Values of Poisson's ratio, minimum optical phonon frequency, elastic constant C33 and shear modulus in crystals that contain lead

The table covers 10 crystals that contain lead. Their Poisson's ratio, minimum optical phonon frequency, elastic constant C33 and shear modulus were obtained from calculations with PBE in VASP.

```
crystal,structure,Poisson's ratio,min. optical phonon at Γ (cm⁻¹),C33 (GPa),shear modulus (GPa)
Pb5Te4S,I4/mmm,0.25,-90,103.0,23.38
LiPbBO4,I-4,0.30,160,91.5,34.08
TaPbAsO6,P312,0.32,44,108.3,42.77
MgPbTeSe,R3m,0.28,58,70.4,23.34
Pb2SeS,R-3m,0.26,35,74.3,28.56
CdPbAs2,P-4m2,0.33,37,54.9,16.62
TiPbSO2,P4/mmm,0.27,-338,160.6,64.49
Li2PbAsN,P4/mmm,0.29,-31,120.7,29.23
MgPbO3,R3c,0.27,125,177.6,64.57
TaPb2BiO6,R-3,0.32,32,144.9,42.21
```

Where the elastic constant C33 is higher, the shear modulus is usually higher too. Compare Pb5Te4S and LiPbBO4: elastic constant C33 103.0 GPa and 91.5 GPa, shear modulus 23.38 GPa and 34.08 GPa. Despite the higher elastic constant C33, Pb5Te4S has the lower shear modulus. Of all entries, the shear modulus is highest for MgPbO3, at 64.57 GPa, and lowest for CdPbAs2, at 16.62 GPa.

Phonon table: negative frequencies are imaginary and show that the structure is not stable in this form.